**Calculated minimum direct gap and density of crystals that contain zirconium**

Using the unnamed code at the PBE+U+D3(BJ)-ATM level, we obtain the minimum direct gap and density for 6 crystals that contain zirconium. The table below summarizes them. The calculations do not produce the mean atomic mass. We obtain it from the formula.

| crystal | structure | minimum direct gap (eV) | mean atomic mass (u) | density (g/cm³) |
|---|---|---|---|---|
| ZrSiO4 | P4/nbm | 3.488 | 30.6 | 5.17 |
| ZrTiO4 | Pnc2 | 3.331 | 33.8 | 4.91 |
| ZrGeO4 | P4/nbm | 3.613 | 38.0 | 6.04 |
| BaSc2ZrO6 | R32 | 3.112 | 41.4 | 5.21 |
| Ce3ZrO8 | P4/mmm | 2.301 | 53.3 | 6.90 |
| ZrHfO4 | Pnc2 | 4.466 | 55.6 | 7.42 |

Among these crystals, ZrHfO4 has the highest density, 7.42 g/cm³, and ZrTiO4 the lowest, 4.91 g/cm³. Crystals with a higher density mostly have a higher mean atomic mass as well. One exception concerns ZrSiO4 and ZrTiO4: ZrSiO4 has the higher density, 5.17 g/cm³ compared with 4.91 g/cm³, but its mean atomic mass, 30.6 u, is lower than the 33.8 u of ZrTiO4. Although the atoms of ZrTiO4 weigh more than those of ZrSiO4, ZrTiO4 has the lower density. Its atoms occupy more space, 11.45 Å³ against 9.81 Å³, and this outweighs their greater mass. ZrSiO4 and BaSc2ZrO6 have nearly the same density, 5.17 g/cm³ and 5.21 g/cm³, yet their mean atomic mass differs clearly: 30.6 u against 41.4 u.